The maximum zone-centre phonon frequency without LO shift and minimum optical phonon frequency of 17 crystals of space group Pmm2 are listed below. They were computed with MACE 0.3.16, using MACE-MPA-0. The mean atomic mass follows directly from the formula. No calculation is needed for it.

```
crystal     max. phonon at Γ, no LO shift (cm⁻¹)  mean atomic mass (u)  min. optical phonon at Γ (cm⁻¹)
ZrHf2MoN4                                 478.68                    75                           -64.36
NbAg5Sn2                                  156.81                   109                            35.23
KLaZr2O6                                  749.27                    46                            48.96
Al4Ni2CuIr                                352.75                    60                            55.34
TaNb3Sb4                                  209.49                   118                            58.60
TaReMo2P4                                 324.75                    85                            63.22
Ni12Sn3Sb                                 230.71                    74                            67.34
Re3Mo                                     139.63                   164                            67.80
Ni2AgSn                                   204.29                    86                            68.79
RbLiTa2O6                                 826.24                    55                            71.96
Co11Rh                                    279.49                    63                            72.75
Al3B3AsP5                                 458.09                    29                            76.18
TaNb3C4                                   551.75                    63                            78.08
Pd2SiGe                                   276.81                    78                            88.86
ZrVCu6                                    225.24                    65                           102.92
TaCrN2                                    478.82                    65                           113.25
CrW2MoC4                                  637.64                    70                           137.49
```

The minimum optical phonon frequency does not follow the mean atomic mass in any clear way in this table. The minimum optical phonon frequency ranges from -64.36 cm⁻¹ for ZrHf2MoN4 to 137.49 cm⁻¹ for CrW2MoC4. In this table, an imaginary frequency is listed as a negative number. Such a frequency shows that the structure is not stable in this form.